Volume per atom and product of resistivity and mean free path across crystals of space group Imm2 that contain ruthenium

The table holds calculated volume per atom and product of resistivity and mean free path for 8 crystals of space group Imm2 that contain ruthenium. All runs used PBEsol in VASP 6.6.1.

```
crystal    volume per atom (Å³)  resistivity × mean free path (×10⁻¹⁶ Ω m²)
Fe3Ru                     10.79                                        4.79
Ti2RuMoN2                 11.39                                       18.75
PtRu3                     13.72                                        5.90
Pd3Ru                     14.22                                        7.98
PdRu3                     13.60                                        6.49
Pt3Ru                     14.65                                        6.65
Ir3Ru                     13.92                                        4.56
IrRu3                     13.49                                        4.92
```

I find the largest volume per atom for Pt3Ru (14.65 Å³) and the smallest for Fe3Ru (10.79 Å³). I find no clear link between the product of resistivity and mean free path and the volume per atom for these crystals.